Here we collect the band gap and ionisation energy of 7 sheets that contain aluminium. Every value was calculated with PBE+D4, using CP2K 2026.2.

| crystal | form | band gap (eV) | ionisation energy (eV) |
|---|---|---|---|
| Al2BN3 | single layer | 3.4 | 5.30 |
| AlB2N3 | single layer | 4.0 | 5.41 |
| AlBP2 | single layer | 1.8 | 5.43 |
| AlHSO | single layer | 4.1 | 5.51 |
| AlHO2 | single layer | 5.1 | 5.73 |
| Al2SeS | single layer | 2.0 | 5.98 |
| AlGaCl6 | 2 layers | 3.7 | 7.89 |

For these crystals, the band gap and the ionisation energy appear to vary independently of each other. On average, the ionisation energy is 5.38 eV for the 3 crystals that contain boron and 6.28 eV for the rest.